Screening results: density, mean nearest-neighbour distance and formation energy for crystals that contain germanium

Using CP2K 2026.2 with rev-vdW-DF2, we computed the density, mean nearest-neighbour distance and formation energy for a set of 9 crystals that contain germanium, listed in the table that follows. The mean atomic mass in the table is not a calculated result but follows directly from each formula.

<table>
<tr><th>crystal</th><th>density (g/cm³)</th><th>mean nearest-neighbour distance (Å)</th><th>formation energy (eV/atom)</th><th>mean atomic mass (u)</th></tr>
<tr><td>Si3Ge2C3 (P3m1)</td><td>3.9</td><td>1.9143</td><td>0.2425</td><td>33</td></tr>
<tr><td>Si3GeC (R3m)</td><td>3.3</td><td>2.1366</td><td>0.3645</td><td>34</td></tr>
<tr><td>Si6Ge3Sn2C (Cm)</td><td>4.1</td><td>2.3050</td><td>0.2851</td><td>53</td></tr>
<tr><td>HfTi3Si2Ge2 (Pm)</td><td>6.7</td><td>2.5562</td><td>-0.6698</td><td>65</td></tr>
<tr><td>Ge5Se7S3 (Cm)</td><td>5.0</td><td>2.5250</td><td>-0.1937</td><td>67</td></tr>
<tr><td>ScGeSnSbSe5 (P3m1)</td><td>5.4</td><td>2.8080</td><td>-0.6994</td><td>84</td></tr>
<tr><td>RuGe (P2_13)</td><td>9.7</td><td>2.4772</td><td>-0.1603</td><td>87</td></tr>
<tr><td>GaGe2SbTe5 (R3m)</td><td>5.9</td><td>2.9208</td><td>-0.1394</td><td>108</td></tr>
<tr><td>Ge2SnSb2Te6 (R3m)</td><td>5.9</td><td>2.9943</td><td>-0.1457</td><td>116</td></tr>
</table>

At the top of the range, the density of RuGe is highest, at 9.7 g/cm³. At the bottom sits Si3GeC, with 3.3 g/cm³. There is a general tendency for a higher mean atomic mass to come with a higher density, with some exceptions.

Not every crystal fits, though. HfTi3Si2Ge2 has a density of 6.7 g/cm³ against 5.4 g/cm³ for ScGeSnSbSe5, but its mean atomic mass, at 65 u, is lower than the 84 u of ScGeSnSbSe5. Although the atoms of ScGeSnSbSe5 are heavier than those of HfTi3Si2Ge2, ScGeSnSbSe5 is less dense. This comes down to space: the volume per atom is 25.841 Å³ for ScGeSnSbSe5 and 16.152 Å³ for HfTi3Si2Ge2. The mean density is 3.8 g/cm³ among the 3 crystals that contain carbon and 6.4 g/cm³ among the rest.